The density, lattice parameter a and band gap shown for the following 12 crystals with the zinc-blende structure were obtained by calculation, with RPBE as the method and VASP 6.6.1 as the code. The mean atomic mass in the table follows from the chemical formula alone.

| crystal | density (g/cm³) | a (Å) | mean atomic mass (u) | band gap (eV) |
|---|---|---|---|---|
| AlP | 2.3 | 5.5386 | 29 | 1.746 |
| GaN | 5.8 | 4.5832 | 42 | 1.453 |
| AlSb | 4.0 | 6.2817 | 74 | 1.182 |
| SiGe | 3.7 | 5.6540 | 50 | 0.713 |
| ZnO | 5.3 | 4.6835 | 41 | 0.659 |
| TiC | 3.7 | 4.7655 | 30 | 0.511 |
| HfGe | 7.2 | 6.1525 | 126 | 0.276 |
| TaGe | 8.2 | 5.9038 | 127 | 0.000 |
| GePb | 6.7 | 6.5272 | 140 | 0.000 |
| NbN | 6.5 | 4.7843 | 53 | 0.000 |
| PtGe | 9.7 | 5.6745 | 134 | 0.000 |
| InSb | 5.2 | 6.7166 | 118 | 0.000 |

At 9.7 g/cm³, the density of PtGe is the highest in the set. At the other end is AlP, with 2.3 g/cm³. In most cases, a crystal whose density is higher also has a higher mean atomic mass. For GaN and AlSb, the relation is reversed. The density of GaN is higher (5.8 g/cm³ against 4.0 g/cm³), but its mean atomic mass is lower (42 u against 74 u). AlSb is the less dense of the two even though its atoms are heavier. The reason is that they take up more room, 30.985 Å³ per atom against 12.035 Å³ for GaN, and density is mean atomic mass over volume per atom. On average, the density is 7.1 g/cm³ for the 5 crystals that contain germanium, and 4.7 g/cm³ for the rest. The crystals ZnO and InSb have nearly the same density (5.3 g/cm³ and 5.2 g/cm³), but clearly different values of the mean atomic mass: 41 u and 118 u.